### Minimum direct gap and lattice parameter b for a set of crystals of space group Cmcm that contain bromine

Listed here are the minimum direct gap and lattice parameter b of 6 crystals of space group Cmcm that contain bromine, as obtained from r2SCAN calculations run in GPAW.

```
crystal   minimum direct gap (eV)  b (Å)
NaBr                         4.52  13.22
AgBr                         2.09  11.66
CsCu2Br3                     1.88  12.63
NaCu2Br3                     1.83  13.09
InBr                         1.57  12.36
Cu2AgBr3                     1.11  13.14
```

We see no clear connection between the lattice parameter b and the minimum direct gap of these crystals. No crystal in the table exceeds the lattice parameter b of NaBr, which is 13.22 Å, and none falls below that of AgBr, which is 11.66 Å. The mean lattice parameter b is 12.95 Å for the 3 crystals that contain copper and 12.41 Å for all others.